Calculated with r2SCAN+D3(BJ) in the unnamed plane-wave code, the surface energy, minimum direct gap and electron affinity of 19 films that contain aluminium are listed here.

```json
[
  {"crystal": "Al2O3(10-11)", "crystal structure": "R-3c", "film": "7.9 Å", "surface energy (J/m²)": 2.68, "minimum direct gap (eV)": 4.68, "electron affinity (eV)": 3.02},
  {"crystal": "NbAlO4(010)", "crystal structure": "Pbcn", "film": "5.6 Å", "surface energy (J/m²)": 1.07, "minimum direct gap (eV)": 4.45, "electron affinity (eV)": 3.42},
  {"crystal": "ScAlO3(11-20)", "crystal structure": "R3c", "film": "7.7 Å", "surface energy (J/m²)": 1.95, "minimum direct gap (eV)": 4.33, "electron affinity (eV)": 2.51},
  {"crystal": "Al3GaO6(11-20)", "crystal structure": "R-3", "film": "9.8 Å", "surface energy (J/m²)": 1.96, "minimum direct gap (eV)": 4.28, "electron affinity (eV)": 3.72},
  {"crystal": "Y2ScAlO6(11-20)", "crystal structure": "P-6m2", "film": "7.1 Å", "surface energy (J/m²)": 1.36, "minimum direct gap (eV)": 3.71, "electron affinity (eV)": 1.60},
  {"crystal": "GaAlN2(100)", "crystal structure": "P-4m2", "film": "7.9 Å", "surface energy (J/m²)": 2.53, "minimum direct gap (eV)": 2.62, "electron affinity (eV)": 3.42},
  {"crystal": "AlN(11-20)", "crystal structure": "P6_3/mmc", "film": "9.9 Å", "surface energy (J/m²)": 2.52, "minimum direct gap (eV)": 2.60, "electron affinity (eV)": 2.21},
  {"crystal": "ZnAlInO4(11-20)", "crystal structure": "R3m", "film": "8.2 Å", "surface energy (J/m²)": 1.50, "minimum direct gap (eV)": 2.33, "electron affinity (eV)": 3.95},
  {"crystal": "AlGa2P3(010)", "crystal structure": "Imm2", "film": "11.7 Å", "surface energy (J/m²)": 1.04, "minimum direct gap (eV)": 2.03, "electron affinity (eV)": 4.34},
  {"crystal": "GaAlP2(110)", "crystal structure": "I-42d", "film": "7.7 Å", "surface energy (J/m²)": 1.12, "minimum direct gap (eV)": 2.00, "electron affinity (eV)": 4.20},
  {"crystal": "ScAl2InN4(11-20)", "crystal structure": "P3m1", "film": "6.6 Å", "surface energy (J/m²)": 1.82, "minimum direct gap (eV)": 1.82, "electron affinity (eV)": 3.13},
  {"crystal": "AlGaInAs3(010)", "crystal structure": "Imm2", "film": "4.2 Å", "surface energy (J/m²)": 0.69, "minimum direct gap (eV)": 1.71, "electron affinity (eV)": 3.71},
  {"crystal": "Al2GaAsP2(010)", "crystal structure": "Imm2", "film": "9.8 Å", "surface energy (J/m²)": 1.10, "minimum direct gap (eV)": 1.50, "electron affinity (eV)": 4.47},
  {"crystal": "Sc4AlGaN6(010)", "crystal structure": "C2/m", "film": "9.2 Å", "surface energy (J/m²)": 3.10, "minimum direct gap (eV)": 1.34, "electron affinity (eV)": 2.17},
  {"crystal": "Al2SbP(11-20)", "crystal structure": "R3m", "film": "14.4 Å", "surface energy (J/m²)": 0.77, "minimum direct gap (eV)": 1.22, "electron affinity (eV)": 4.37},
  {"crystal": "AlGa4P5(100)", "crystal structure": "Imm2", "film": "5.8 Å", "surface energy (J/m²)": 1.16, "minimum direct gap (eV)": 0.97, "electron affinity (eV)": 4.99},
  {"crystal": "Al2GaInN4(100)", "crystal structure": "I-4", "film": "11.3 Å", "surface energy (J/m²)": 3.10, "minimum direct gap (eV)": 0.79, "electron affinity (eV)": 4.42},
  {"crystal": "AlInBiAs(11-20)", "crystal structure": "R3m", "film": "20.1 Å", "surface energy (J/m²)": 0.62, "minimum direct gap (eV)": 0.45, "electron affinity (eV)": 4.23},
  {"crystal": "Al2InAsN2(11-20)", "crystal structure": "P3m1", "film": "7.0 Å", "surface energy (J/m²)": 0.82, "minimum direct gap (eV)": 0.38, "electron affinity (eV)": 4.44}
]
```

AlGa4P5(100) has the largest electron affinity in the table, 4.99 eV. The smallest belongs to Y2ScAlO6(11-20), with 1.60 eV. Crystals with a larger electron affinity mostly have a smaller minimum direct gap.

An exception is Al3GaO6(11-20). Its electron affinity, 3.72 eV, is larger than that of Sc4AlGaN6(010), 2.17 eV, but its minimum direct gap, 4.28 eV, is larger than the 1.34 eV of Sc4AlGaN6(010). Averaged over the 4 crystals that contain scandium, the electron affinity is 2.35 eV, against 3.93 eV for the rest.